The table lists the volume per atom and density of 8 crystals of space group P3m1 that contain nitrogen, calculated with PET-OMat-S in UPET.

```
crystal,volume per atom (Å³),density (g/cm³)
B2PN,8.806,3.140
Y2Al5BN8,11.836,3.820
Al7InN8,11.227,3.843
Sc2AlGaN4,12.907,3.902
Al5InN6,11.465,4.029
Al3Sb2N,23.170,4.043
YScIn2N4,16.243,5.361
Zr5HfCN5,12.217,8.117
```

Of all entries, the highest density belongs to Zr5HfCN5 (8.117 g/cm³) and the lowest density to B2PN (3.140 g/cm³). Crystals with a larger volume per atom generally have a higher density as well.

Take Al3Sb2N and Zr5HfCN5. The volume per atom of Al3Sb2N is larger, 23.170 Å³ against 12.217 Å³, but its density, 4.043 g/cm³, is lower than that of Zr5HfCN5, 8.117 g/cm³. The mean atomic mass divided by the volume per atom gives the density. Expressed in u and Å³, the quotient is converted to g/cm³ by multiplying by 1.6605. A mean density of 3.927 g/cm³ applies to the 5 crystals that contain aluminium, while the rest average 5.539 g/cm³.